You'll find 9 films with (100) faces listed below together with their band gap and ionisation energy, each calculated with PBEsol using SIESTA. Bear in mind that the structures were relaxed with a different method, HSE06, before these runs.

| crystal | crystal structure | film | band gap (eV) | ionisation energy (eV) |
|---|---|---|---|---|
| BaY2NiO5(100) | Immm | 7.5 Å | 0.450 | 3.2 |
| Sr2MgSb2(100) | Cmc2_1 | 9.5 Å | 0.732 | 3.3 |
| CdAg2SiTe4(100) | I-42m | 15.7 Å | 0.793 | 5.3 |
| MgSn2Pb2Se5(100) | Imm2 | 8.3 Å | 1.060 | 4.4 |
| GaAg2BS4(100) | I-4 | 11.0 Å | 1.164 | 5.5 |
| LaZnPO(100) | P4/nmm | 12.0 Å | 1.168 | 3.8 |
| Ag2SiSe3(100) | Cmc2_1 | 12.0 Å | 1.240 | 5.3 |
| InAg2BS4(100) | I-4 | 11.1 Å | 1.332 | 5.0 |
| Zn3Hg2Se5(100) | Imm2 | 8.2 Å | 1.430 | 5.7 |

The table suggests that the band gap tends to be larger in crystals whose ionisation energy is higher, at least as a rule. CdAg2SiTe4(100) has a higher ionisation energy than LaZnPO(100) (5.3 eV against 3.8 eV), but its band gap, 0.793 eV, is smaller than that of LaZnPO(100), 1.168 eV. The mean band gap is 1.243 eV for the 3 crystals that contain selenium and 0.940 eV for all the others.